# Defect formation energy and maximum gap near the Fermi level for a set of point defects in crystals that contain indium

Below are the defect formation energy and maximum gap near the Fermi level of 9 point defects in crystals that contain indium. All values were calculated with r2SCAN, using VASP 6.6.1.

| crystal | crystal structure | defect | defect formation energy (eV) | max. gap near the Fermi level (eV) |
|---|---|---|---|---|
| In7As6P | R3 | As vacancy (site 2 of 2), cell of 27 atoms | 3.0 | 0.571 |
| Al2GaInO6 | R3 | Al vacancy (site 2 of 2), cell of 39 atoms | 12.7 | 2.981 |
| Al5InAs6 | Cm | As vacancy (site 2 of 6), cell of 23 atoms | 3.1 | 0.536 |
| AlIn6As7 | Cm | As vacancy (site 2 of 7), cell of 27 atoms | 2.8 | 0.354 |
| In2CdSe4 | I-4 | Cd interstitial, cell of 36 atoms | 1.6 | 1.256 |
| Ga3InAs4 | Amm2 | As vacancy (next to 4 Ga), cell of 31 atoms | 3.8 | 0.347 |
| AlInSbP | Pmm2 | Al-on-In antisite, cell of 32 atoms | −0.3 | 0.618 |
| AlGa2InO6 | R3 | Al-on-In antisite, cell of 40 atoms | −3.4 | 3.393 |
| GaInAs2 | Amm2 | Ga-on-In antisite (site 3 of 3), cell of 32 atoms | −0.1 | 0.281 |

- Highest value of maximum gap near the Fermi level: the Al-on-In antisite in AlGa2InO6, 3.393 eV. Lowest value: the Ga-on-In antisite in GaInAs2, 0.281 eV.
- For these crystals, the maximum gap near the Fermi level gives no clear indication of the defect formation energy.
- The 5 crystals that contain arsenic have a mean maximum gap near the Fermi level of 0.418 eV. The others have a mean of 2.062 eV.